The table below lists the lattice parameter a, density and formation energy of 16 crystals of space group Fmmm that contain molybdenum, as calculated with PET-MAD-S 1.6 in UPET.

```
crystal,a (Å),density (g/cm³),formation energy (eV/atom)
W3Mo2,3.1653,15.53,0.000
Ta2Mo,3.2362,14.72,-0.061
W2Mo3,3.1630,13.71,0.000
NbW2Mo2,3.1817,13.29,-0.017
WMo2,3.1600,13.10,-0.001
TaMo2,3.1847,12.58,-0.071
WMo4,3.1606,11.89,0.000
TaMo4,3.1762,11.60,-0.041
WMo6,3.1604,11.37,-0.001
TaMo6,3.1722,11.17,-0.030
AgMo4,3.1546,10.14,0.209
NbMo4,3.1735,9.78,-0.026
NbMo2,3.1782,9.59,-0.044
TiMo4,3.1608,9.04,-0.062
W2MoSi6,4.5277,8.76,-0.362
W3Mo2Si10,4.5284,8.52,-0.374
```

The lattice parameter a and the formation energy tend to move in opposite directions: where the lattice parameter a is larger, the formation energy is mostly lower. NbW2Mo2 and TiMo4 illustrate that the relation is not strict: NbW2Mo2 has the larger lattice parameter a of the two (3.1817 Å against 3.1608 Å), yet the higher formation energy (−0.017 eV/atom against −0.062 eV/atom). The largest lattice parameter a in the table belongs to W3Mo2Si10 (4.5284 Å), the smallest to AgMo4 (3.1546 Å).